# Volume per atom, density and formation energy of crystals of two elements

Using SIESTA, I obtained the volume per atom, density and formation energy of 8 crystals of two elements at the WC level. These calculated values are listed in the table. Unlike the other columns, the mean atomic mass is not a result of the calculations but is fixed by the formula.

```
crystal	structure	mean atomic mass (u)	volume per atom (Å³)	density (g/cm³)	formation energy (eV/atom)
SiC	Pm	20.05	10.475	3.18	0.5635
AgW3	Cmmm	164.85	16.110	16.99	0.3184
FeAu3	Cu3Au type	161.69	16.196	16.58	0.2233
W6C5	C2/m	105.74	10.914	16.09	0.0452
CuPt	C2	129.31	13.456	15.96	-0.0991
Pd3Sb4	C2/m	115.19	21.499	8.90	-0.3160
PdGe	Pnma	89.53	16.153	9.20	-0.4762
CaSn	Cmcm	79.39	29.561	4.46	-0.7366
```

Of the crystals in the table, CaSn has the largest volume per atom, 29.561 Å³, and SiC has the smallest, 10.475 Å³. The volume per atom and the formation energy broadly run against each other in this table. A larger volume per atom usually comes with a lower formation energy. This does not hold for AgW3 and W6C5. Although AgW3 has the larger volume per atom (16.110 Å³ against 10.914 Å³), its formation energy (0.3184 eV/atom) is higher than that of W6C5 (0.0452 eV/atom). A further exception is found for FeAu3 and CuPt: FeAu3 has the larger volume per atom (16.196 Å³ against 13.456 Å³), yet its formation energy of 0.2233 eV/atom is higher than the -0.0991 eV/atom of CuPt. I find a clear difference in formation energy between AgW3 and PdGe, 0.3184 eV/atom against -0.4762 eV/atom, even though their volumes per atom are close at 16.110 Å³ and 16.153 Å³.